A table of defect formation energy, maximum shift of a host atom and outward shift of the neighbours for point defects in crystals that contain oxygen

Each row of the table is one of 8 point defects in crystals that contain oxygen. The defect formation energy, maximum shift of a host atom and outward shift of the neighbours are given for each. The calculations used PET-OMat-S and were run in UPET.

```
crystal    crystal structure                                                                               defect  defect formation energy (eV)  max. shift of a host atom (Å)  mean outward shift of neighbours (Å)
LuBi2ClO4             P4/mmm                                                         Cl vacancy, cell of 31 atoms                         3.045                           0.03                                 0.005
La2O3                  P-3m1  O vacancy (6-fold site), +1.5% biaxial strain in the (0001) plane, cell of 29 atoms                         0.567                           0.04                                 0.043
CuAgO                   Cmme                                                  Cu-on-Ag antisite, cell of 24 atoms                        -0.300                           0.28                                -0.275
ScInO3                   R32                                                         In vacancy, cell of 39 atoms                         7.736                           0.33                                 0.235
SiO2                    Ima2                                            O vacancy (site 3 of 3), cell of 35 atoms                         1.036                           0.35                                -0.341
ZrHf2TiO8                I-4                                           Hf vacancy (4-fold site), cell of 23 atoms                        16.139                           0.36                                 0.263
YSc3O6                    R3                                           Sc vacancy (site 1 of 3), cell of 39 atoms                        12.998                           0.39                                 0.285
K2NbSbO6                Pmm2                                                   K-on-Sb antisite, cell of 40 atoms                         6.789                           1.47                                 0.291
```

The outward shift of the neighbours and the maximum shift of a host atom tend to rise together in this table. A crystal with a larger outward shift of the neighbours will most often have a larger maximum shift of a host atom. A few may break the pattern. Here is a case that breaks the rule. The O vacancy in La2O3 has an outward shift of the neighbours of 0.043 Å, the O vacancy in SiO2 one of -0.341 Å. So the outward shift of the neighbours is larger for the O vacancy in La2O3. Its maximum shift of a host atom is 0.04 Å, though, and that is smaller than 0.35 Å for the O vacancy in SiO2. In this set, the K-on-Sb antisite in K2NbSbO6 has the largest maximum shift of a host atom: 1.47 Å. The Cl vacancy in LuBi2ClO4 lies at the other end, with 0.03 Å.